### Point defects in crystals that contain tungsten: calculated change in volume per atom, density of states near the Fermi level and distance to the site's neighbours

Calculations with LDA in VASP provided the change in volume per atom, density of states near the Fermi level and distance to the site's neighbours of the 8 point defects in crystals that contain tungsten listed here.

```
crystal  crystal structure                      defect  change in volume (%)  DOS within 0.4 eV of the Fermi level (states/eV per atom)  mean distance to neighbours (Å)
TiW                   Cmmm                    12.5% Hf                   1.6                                                        1.2                             2.76
Re3W4                 I4mm                      25% Ta                   1.4                                                        0.8                             2.74
W                      bcc  Pt-doped, cell of 32 atoms                   0.0                                                        0.5                             2.76
WMoN2                 P3m1                    12.5% Sn                   2.1                                                        0.4                             2.37
RbWN2F              P4/mmm                       25% C                   2.5                                                        0.3                             2.07
HfWN                  P31m                     16.7% C                   0.5                                                        0.3                             2.16
WMoB4                  R3m                     6.25% C                  -0.7                                                        0.3                             1.68
WSiGe                 I4mm                      20% Ta                   1.3                                                        0.2                             2.67
```

The density of states near the Fermi level ranges from 0.2 states/eV per atom for WSiGe with 20% Ta to 1.2 states/eV per atom for TiW with 12.5% Hf. Crystals with a higher density of states near the Fermi level mostly have a larger distance to the site's neighbours as well. The tendency fails for RbWN2F with 25% C and WSiGe with 20% Ta. Although RbWN2F with 25% C has the higher density of states near the Fermi level, 0.3 states/eV per atom against 0.2 states/eV per atom, its distance to the site's neighbours of 2.07 Å is smaller than the 2.67 Å of WSiGe with 20% Ta.